The table below lists the formation energy and transverse speed of sound of 7 crystals of space group I4/mmm, all calculated with r2SCAN in the unnamed plane-wave code.

| crystal | formation energy (eV/atom) | transverse speed of sound (km/s) |
|---|---|---|
| CoGe2 | 0.3740 | 2.1 |
| Sc2FeGe2Sn4 | -0.0806 | 2.1 |
| Zn2AlCu5 | -0.1460 | 2.4 |
| Y2Al5In | -0.4339 | 3.9 |
| Al2NiPt5 | -0.6995 | 2.6 |
| ThPd2Ge2 | -0.8455 | 2.2 |
| HfTa3C4 | -0.8576 | 4.0 |

If you sort by formation energy, you will see the transverse speed of sound fall as the formation energy rises for most of the crystals, though not for every one. An exception to watch for is Y2Al5In. Its formation energy of -0.4339 eV/atom is above the -0.8455 eV/atom of ThPd2Ge2, and still its transverse speed of sound (3.9 km/s) is higher than that of ThPd2Ge2 (2.2 km/s).